# Surface energy and mean nearest-neighbour distance of films that contain nitrogen

This table gives surface energy and mean nearest-neighbour distance for 12 films that contain nitrogen. The values are not measured. They were calculated with CHGNet 0.3.0, using the chgnet package.

```
crystal,crystal structure,film,surface energy (J/m²),mean nearest-neighbour distance (Å)
ScN(001),rock salt,13.6 Å,0.712,2.2022
HfN(10-10),NiAs type,5.4 Å,1.013,2.1951
ScInN2(110),P4/mmm,4.6 Å,0.347,2.1782
InN(10-10),wurtzite,12.3 Å,0.649,2.1481
HfTaN2(11-20),P-6m2,7.5 Å,1.094,2.1423
ZrHfN2(10-10),R-3m,5.5 Å,1.301,2.1163
NbCrN(100),P4/nmm,6.0 Å,1.597,2.0420
GaAl3N4(100),Pmn2_1,6.3 Å,1.499,1.8449
NaSi2N3(110),Cmc2_1,14.3 Å,1.133,1.8263
LiSiNO(100),Pca2_1,7.9 Å,1.210,1.7049
Si2GeN4(010),P2_1/m,5.9 Å,1.850,1.7042
BN(11-20),wurtzite,12.8 Å,1.223,1.5315
```

Of all crystals in the table, ScN(001) has the largest mean nearest-neighbour distance and BN(11-20) the smallest. In general, the surface energy is lower where the mean nearest-neighbour distance is larger, although there are exceptions. The tendency does not hold for ZrHfN2(10-10) and NaSi2N3(110). For ZrHfN2(10-10), the mean nearest-neighbour distance is 2.1163 Å and the surface energy is 1.301 J/m². For NaSi2N3(110), they are 1.8263 Å and 1.133 J/m². So ZrHfN2(10-10) has the larger mean nearest-neighbour distance but the higher surface energy. For HfN(10-10) and ScInN2(110), the mean nearest-neighbour distance is 2.1951 Å and 2.1782 Å, respectively, which is nearly the same. The surface energy is 1.013 J/m² and 0.347 J/m², which is clearly different.